Listed below are the minimum direct gap, bulk modulus, effective hole mass and effective electron mass of 15 crystals that contain sulfur. All values were calculated with PBEsol in the unnamed code.

| crystal | minimum direct gap (eV) | bulk modulus (GPa) | hole mass (mₑ) | electron mass (mₑ) |
|---|---|---|---|---|
| Mg6SeS5 (P-62m) | 3.140 | 74.7 | 0.54 | 0.410 |
| YS2 (C2/m) | 1.978 | 77.0 | 1.07 | 0.397 |
| ZnBe3SeS3 (R3m) | 2.630 | 85.4 | 0.43 | 0.380 |
| NaAlS2 (I-42d) | 3.514 | 36.0 | 0.74 | 0.282 |
| KInS2 (I4/mcm) | 2.184 | 26.3 | 0.98 | 0.278 |
| Zn3BeS4 (P-43m) | 2.770 | 83.0 | 0.45 | 0.228 |
| Al2Ag2SeS3 (C2) | 1.617 | 70.4 | 0.56 | 0.187 |
| MgZn5Te5S (P3m1) | 0.580 | 49.4 | 0.26 | 0.153 |
| MgZn3TeS3 (P3m1) | 0.316 | 62.8 | 0.27 | 0.150 |
| Na2LiCuS2 (P-6m2) | 0.595 | 42.7 | 0.27 | 0.141 |
| Ga2CuPS2 (I-4m2) | 0.415 | 86.3 | 0.27 | 0.115 |
| MgCd5Se3S3 (P3m1) | 0.682 | 55.5 | 0.30 | 0.099 |
| ZnCd3HgS5 (Cm) | 0.715 | 63.7 | 0.25 | 0.095 |
| ZnCuAgGeS4 (I-4) | 0.308 | 78.0 | 0.20 | 0.089 |
| Cd4HgS5 (Imm2) | 0.634 | 61.2 | 0.21 | 0.082 |

The bulk modulus and the effective hole mass show no clear relation in this table. The bulk modulus of YS2 (77.0 GPa) is close to that of ZnCuAgGeS4 (78.0 GPa), whereas their effective hole mass differs clearly, at 1.07 mₑ and 0.20 mₑ.